## Results for point defects in crystals that contain oxygen: change in volume per atom and distance to the site's neighbours

The table lists the change in volume per atom and distance to the site's neighbours of 10 point defects in crystals that contain oxygen, calculated with MACE-MPA-0 in MACE.

| crystal | crystal structure | defect | change in volume (%) | mean distance to neighbours (Å) |
|---|---|---|---|---|
| TiIrO4 | Cmmm | Cl-doped, cell of 24 atoms | 3.1 | 2.40 |
| BiFeO3 | R3c | La-doped, cell of 30 atoms | 6.3 | 2.38 |
| AlGaCu2O4 | P-3m1 | Zn-doped, −3% biaxial strain in the (0001) plane, cell of 32 atoms | 0.3 | 1.88 |
| KLaTi2O6 | Pmm2 | N-doped, cell of 40 atoms | 0.1 | 2.01 |
| SnO2 | rutile | 3.12% P | 2.9 | 2.34 |
| TiRuPb2O6 | I4/m | 8.33% F | 3.8 | 2.20 |
| ZrO2 | P2_1/c | 25% Lu | 2.7 | 2.26 |
| Ta2O5 | Pmmn | 5% N | 0.4 | 1.89 |
| InGaZnO4 | R3m | Pt-doped, cell of 28 atoms | 1.8 | 2.06 |
| SrTiO3 | I4/mcm | 16.7% N | 4.4 | 2.07 |

- Cl-doped TiIrO4 has the largest distance to the site's neighbours, at 2.40 Å. Zn-doped AlGaCu2O4 has the smallest, at 1.88 Å.
- The distance to the site's neighbours and the change in volume per atom tend to rise together: where the distance to the site's neighbours is larger, the change in volume per atom is usually larger.
- An exception appears with SnO2 with 3.12% P, whose distance to the site's neighbours of 2.34 Å exceeds that of SrTiO3 with 16.7% N (2.07 Å). Its change in volume per atom, 2.9 %, is nevertheless smaller than that of SrTiO3 with 16.7% N, 4.4 %.
- Similar distances to the site's neighbours do not imply similar changes in volume per atom: Cl-doped TiIrO4 and La-doped BiFeO3 have distances to the site's neighbours of 2.40 Å and 2.38 Å but changes in volume per atom of 3.1 % and 6.3 %.